We calculated the ionisation energy and band gap of 16 films with (111) faces. The method was r2SCAN, and the program was VASP 6.6.1. Before these calculations, all structures had been relaxed with PBEsol.

| crystal | crystal structure | film | ionisation energy (eV) | band gap (eV) |
|---|---|---|---|---|
| CaCl2(111) | – | 8 Å, Cl at the surface | 7.7 | 5.9 |
| C(111) | diamond | 4.1 Å, H-capped | 4.2 | 3.5 |
| CaICl(111) | – | 8 Å, I at the surface | 7.4 | 4.8 |
| Sr3H2F4(111) | – | 10 Å, H at the surface | 5.9 | 5.0 |
| Cs2SnI6(111) | Fm-3m | 13.3 Å | 5.9 | 0.6 |
| CaF2(111) | fluorite | 15.7 Å | 8.5 | 7.7 |
| CaBrCl(111) | – | 8 Å, Br at the surface | 7.8 | 5.5 |
| Ag8SeO3(111) | – | 11 Å, Se at the surface | 5.2 | 0.9 |
| Cs2GeCl6(111) | Fm-3m | 17.7 Å | 6.9 | 2.7 |
| Si(111) | diamond | 12.6 Å, H-capped | 4.9 | 1.2 |
| SrF2(111) | – | 10 Å, F at the surface | 8.2 | 7.3 |
| Ag2O(111) | – | 11 Å, O at the surface | 5.1 | 0.6 |
| Si3H(111) | – | 9 Å, H-capped, H at the surface | 5.0 | 1.3 |
| Cs2TeI6(111) | Fm-3m | 20.1 Å | 5.9 | 1.6 |
| Ca2OsH6(111) | Fm-3m | 12.4 Å | 3.9 | 3.1 |
| Sr3Cl2F4(111) | – | 10 Å, Cl at the surface | 9.0 | 6.0 |

Of all crystals listed, Sr3Cl2F4(111) has the highest ionisation energy (9.0 eV). Ca2OsH6(111) has the lowest ionisation energy (3.9 eV). Sorting by band gap roughly sorts the crystals by ionisation energy as well. Where the band gap is larger, the ionisation energy is usually higher.

Ca2OsH6(111) and Cs2SnI6(111) run against this trend. Ca2OsH6(111) has the larger band gap (3.1 eV against 0.6 eV). Yet its ionisation energy is lower, at 3.9 eV against 5.9 eV. C(111) and Ag8SeO3(111) likewise depart from the tendency. Of the two, C(111) has the larger band gap (3.5 eV against 0.9 eV). Its ionisation energy (4.2 eV) is still lower than that of Ag8SeO3(111) (5.2 eV). Of the crystals listed, 4 contain fluorine. These have a mean ionisation energy of 7.9 eV, compared with 5.8 eV for the remainder.